### The Fermi velocity, density of states near the Fermi level and formation energy of crystals of the CdI2 type

We calculated the Fermi velocity, density of states near the Fermi level and formation energy of 9 crystals of the CdI2 type with PBE, using Quantum ESPRESSO, and collect the results here.

| crystal | mean Fermi velocity (×10⁵ m/s) | DOS within 0.2 eV of the Fermi level (states/eV per atom) | formation energy (eV/atom) |
|---|---|---|---|
| Co2Ru | 3.158 | 1.474 | 0.186 |
| AgW2 | 4.150 | 0.797 | 0.564 |
| BaSi2 | 5.466 | 0.330 | -0.359 |
| NiTe2 | 5.482 | 0.571 | -0.185 |
| RhIr2 | 6.033 | 1.041 | -0.015 |
| SrSi2 | 6.120 | 0.204 | -0.365 |
| PdTe2 | 6.318 | 0.503 | -0.293 |
| CaSi2 | 6.357 | 0.184 | -0.369 |
| Ta2N | 6.469 | 0.389 | -0.814 |

On the whole, a higher density of states near the Fermi level goes with a higher formation energy, but not in every case. One exception is Ta2N, with a density of states near the Fermi level of 0.389 states/eV per atom and a formation energy of -0.814 eV/atom, compared with SrSi2, with a density of states near the Fermi level of 0.204 states/eV per atom and a formation energy of -0.365 eV/atom. Its density of states near the Fermi level is higher, but its formation energy is lower. Along CaSi2 -0.369 eV/atom, SrSi2 -0.365 eV/atom, BaSi2 -0.359 eV/atom, where one element moves down its group and the rest stays the same, the formation energy goes up at every step. The formation energy is highest for AgW2, with 0.564 eV/atom, and lowest for Ta2N, with -0.814 eV/atom.